We calculated the minimum direct gap, electron affinity and ionisation energy for 10 films with (010) faces with HSEsol in VASP, and the results are listed below. A different method, PBEsol, was used earlier to relax the crystal structures.

| crystal | crystal structure | film | minimum direct gap (eV) | electron affinity (eV) | ionisation energy (eV) |
|---|---|---|---|---|---|
| V2CdO6(010) | C2/m | 7.1 Å | 3.647 | 4.5 | 8.1 |
| AgAuSe2(010) | – | 8 Å, Ag at the surface | 0.694 | 4.3 | 5.0 |
| Ge5Te2Se2S(010) | Cm | 8.0 Å | 1.203 | 4.0 | 5.1 |
| AlGa2SbAs2(010) | Imm2 | 8.3 Å | 1.646 | 3.9 | 5.2 |
| ScAlIn2N4(010) | – | 8 Å, N at the surface | 2.220 | 3.4 | 5.6 |
| Si2Ge3Sn(010) | Imm2 | 6.1 Å, H-capped | 1.677 | 3.1 | 4.7 |
| Si2N2O(010) | Cmc2_1 | 11.0 Å | 4.692 | 3.0 | 7.6 |
| HfTiO4(010) | P2_1/m | 3.8 Å | 5.781 | 3.0 | 8.8 |
| Y2ScAlN4(010) | C2/m | 4.9 Å | 1.351 | 2.4 | 3.7 |
| HfO2(010) | P2_12_12 | 7.7 Å | 3.216 | 1.6 | 4.8 |

The minimum direct gap runs from 0.694 eV for AgAuSe2(010) up to 5.781 eV for HfTiO4(010). Crystals with a higher ionisation energy mostly have a larger minimum direct gap as well. Ge5Te2Se2S(010) and Si2Ge3Sn(010) go against this. With 5.1 eV, Ge5Te2Se2S(010) has the higher ionisation energy (for Si2Ge3Sn(010) it is 4.7 eV), but the minimum direct gap of Ge5Te2Se2S(010), 1.203 eV, is smaller than that of Si2Ge3Sn(010), 1.677 eV. We can split the table into two groups: 4 crystals that contain oxygen, with a mean minimum direct gap of 4.334 eV, and the rest, with a mean of 1.465 eV.